Crystals that contain silicon and their transverse speed of sound, volume per atom and density

For 10 crystals that contain silicon, we calculated the transverse speed of sound, volume per atom and density with PBEsol as implemented in the unnamed code.

\begin{tabular}{lrrr}
\hline
crystal & transverse speed of sound (km/s) & volume per atom (Å³) & density (g/cm³) \\
\hline
SiGe2Pb3 (P3m1) & 1.74 & 30.962 & 7.11 \\
Zn2Si2SbAs3 (C2) & 2.88 & 22.640 & 4.89 \\
TiSiO4 (F-43m) & 3.71 & 20.540 & 1.89 \\
ThPt2Si2 (Fmmm) & 2.09 & 17.589 & 12.81 \\
Ti3TaSi2Ge2 (Pmmm) & 2.80 & 15.185 & 7.19 \\
Pt6SiGe2 (P-62m) & 1.66 & 14.897 & 16.64 \\
TiSi2 (Fddd) & 5.37 & 13.788 & 4.18 \\
Si6GeSn5N16 (P1) & 3.91 & 13.018 & 4.82 \\
VSiC2 (R3m) & 4.89 & 10.807 & 3.96 \\
Si4GeC5 (P3m1) & 6.81 & 10.642 & 3.82 \\
\hline
\end{tabular}

There is a tendency for the density to be lower where the transverse speed of sound is higher. A departure from this pattern appears for TiSi2 and TiSiO4. The transverse speed of sound is higher for TiSi2 (5.37 km/s) than for TiSiO4 (3.71 km/s), yet the density is higher for TiSi2 (4.18 g/cm³) than for TiSiO4 (1.89 g/cm³).